### Crystals with the rock-salt structure: lattice parameter a and Young's modulus

This table contains 12 crystals with the rock-salt structure with their lattice parameter a and Young's modulus, calculated with WC in GPAW.

| crystal | a (Å) | Young's modulus (GPa) |
|---|---|---|
| ZnO | 4.267 | 189 |
| TaGe | 5.212 | 172 |
| CdO | 4.689 | 132 |
| AlP | 5.045 | 130 |
| BaO | 5.517 | 103 |
| PtSe | 5.228 | 90 |
| PbS | 5.896 | 84 |
| PbSe | 6.095 | 76 |
| PdSe | 5.218 | 73 |
| BaS | 6.351 | 67 |
| LaTe | 6.395 | 64 |
| BaSe | 6.568 | 58 |

Young's modulus ranges from 58 GPa for BaSe to 189 GPa for ZnO. Crystals with a higher Young's modulus tend to have a smaller lattice parameter a. One exception: Young's modulus is 103 GPa for BaO and 73 GPa for PdSe, while lattice parameter a is 5.517 Å for BaO and 5.218 Å for PdSe, so the lattice parameter a of BaO is larger despite its higher Young's modulus.